**Computed lattice parameter b, Poisson's ratio, lattice parameter c and formation energy for crystals of space group Pmc2_1 that contain boron**

The table below lists the lattice parameter b, Poisson's ratio, lattice parameter c and formation energy of 6 crystals of space group Pmc2_1 that contain boron, which I calculated with MACE-MPA-0 in MACE.

```
crystal	b (Å)	Poisson's ratio	c (Å)	formation energy (eV/atom)
InBPN	6.3754	0.368	5.1343	-0.1085
AlBAsN	6.2386	0.326	4.9897	-0.4452
AlBPN	5.8094	0.325	4.9195	-0.5735
ScNbB2	4.8612	0.217	6.3334	-0.6014
FeMoB2	4.4931	0.277	5.5665	-0.3790
MnFeB2	4.0727	0.180	5.3254	-0.4559
```

InBPN has the highest Poisson's ratio in the table, at 0.368, while the lowest Poisson's ratio, 0.180, belongs to MnFeB2. There is a general tendency for the Poisson's ratio to be higher when the lattice parameter b is larger.

This does not hold for ScNbB2 and FeMoB2. Although the lattice parameter b of ScNbB2 is larger (4.8612 Å compared with 4.4931 Å), its Poisson's ratio of 0.217 is lower than the 0.277 of FeMoB2. Separating the 3 crystals that contain nitrogen from the rest gives mean Poisson's ratios of 0.340 and 0.225, respectively. Calculations of this kind cannot tell whether every crystal listed here can be synthesised, and some are known only as computed structures.